The table below lists the Debye temperature, minimum direct gap and elastic constant C13 of 6 crystals that contain bismuth. I calculated all values with PBE in the unnamed code.

| crystal | elastic Debye temperature (K) | minimum direct gap (eV) | C13 (GPa) |
|---|---|---|---|
| LiTi2BiO6 (P4/mmm) | 526 | 2.35 | 131.1 |
| Li2NbBiO6 (R-3) | 519 | 1.56 | 83.7 |
| Na3BiO4 (I-42m) | 242 | 1.57 | 35.7 |
| NaBiTe2 (R-3m) | 164 | 1.28 | 17.1 |
| KBiTe2 (R-3m) | 159 | 1.23 | 16.1 |
| KBa4Bi3O (I4/mcm) | 157 | 0.85 | 14.3 |

I find the largest minimum direct gap for LiTi2BiO6 (2.35 eV) and the smallest for KBa4Bi3O (0.85 eV). Crystals with a larger minimum direct gap mostly have a higher elastic constant C13 as well. One counterexample is Na3BiO4 compared with Li2NbBiO6. Its minimum direct gap is larger (1.57 eV versus 1.56 eV), while its elastic constant C13 is lower (35.7 GPa versus 83.7 GPa). Nearly the same minimum direct gap does not mean the same elastic constant C13 here: Li2NbBiO6 has 1.56 eV and 83.7 GPa, Na3BiO4 has 1.57 eV and 35.7 GPa. Some of these crystals exist only on paper, and calculations like mine do not show which of them can be made.